### Results for crystals of the CsCl type: Fermi velocity and degree of spin polarisation near the Fermi level

Calculations with PBE in FLEUR yield the Fermi velocity and degree of spin polarisation near the Fermi level of the 8 crystals of the CsCl type in the table. Before these calculations, the structures were relaxed with LDA. The mean atomic mass is not a result of the calculations but follows from the formula.

| crystal | mean Fermi velocity (×10⁵ m/s) | degree of spin polarisation (%) | mean atomic mass (u) |
|---|---|---|---|
| FePd | 2.95 | 84 | 81 |
| MnAl | 2.83 | 83 | 41 |
| FePt | 3.39 | 80 | 125 |
| FeNi | 2.67 | 79 | 57 |
| MnRh | 4.42 | 74 | 79 |
| MnFe | 3.23 | 57 | 55 |
| MnAu | 5.96 | 51 | 126 |
| MnPd | 5.77 | 46 | 81 |

- No crystal in the table exceeds the degree of spin polarisation near the Fermi level of FePd (84 %), and none falls below that of MnPd (46 %).
- The degree of spin polarisation near the Fermi level and the Fermi velocity tend to move in opposite directions across the table.
- The tendency does not hold for FePd and FeNi: the degree of spin polarisation near the Fermi level of FePd is higher (84 % against 79 %), but its Fermi velocity, 2.95 ×10⁵ m/s, is higher than that of FeNi, 2.67 ×10⁵ m/s.
- Moving one element down its group, as in FeNi 79 %, FePd 84 %, FePt 80 %, gives no steady trend in the degree of spin polarisation near the Fermi level.